The table gives calculated values of the band gaps for 9 crystals of space group Ama2. The calculations were done in Quantum ESPRESSO 7.5 with PBEsol. The mean atomic mass does not come from the calculations, since it is fixed by the chemical formula.

| crystal | mean atomic mass (u) | band gap (eV) |
|---|---|---|
| SiGe | 50.36 | 0.3 |
| In2PbO4 | 71.55 | 2.4 |
| LaMoP3 | 65.56 | 0.0 |
| CoCuAg2 | 84.55 | 0.0 |
| SiSn | 73.40 | 0.0 |
| Al2Ga2SbAs2P | 62.00 | 0.7 |
| MnCu2Sn | 75.19 | 0.0 |
| Al2PbO4 | 46.45 | 3.9 |
| Ga2PbO4 | 58.66 | 3.4 |

On the whole, the band gap tends to be smaller where the mean atomic mass is higher. An exception is In2PbO4: its mean atomic mass is higher than that of SiGe (71.55 u against 50.36 u), yet its band gap is larger (2.4 eV against 0.3 eV). If the table is split, the 3 crystals that contain lead give a mean band gap of 3.2 eV, and the remaining crystals give 0.2 eV. The series Al2PbO4 3.9 eV, Ga2PbO4 3.4 eV, In2PbO4 2.4 eV changes only one element, which moves down a group of the periodic table. The band gap decreases at each step.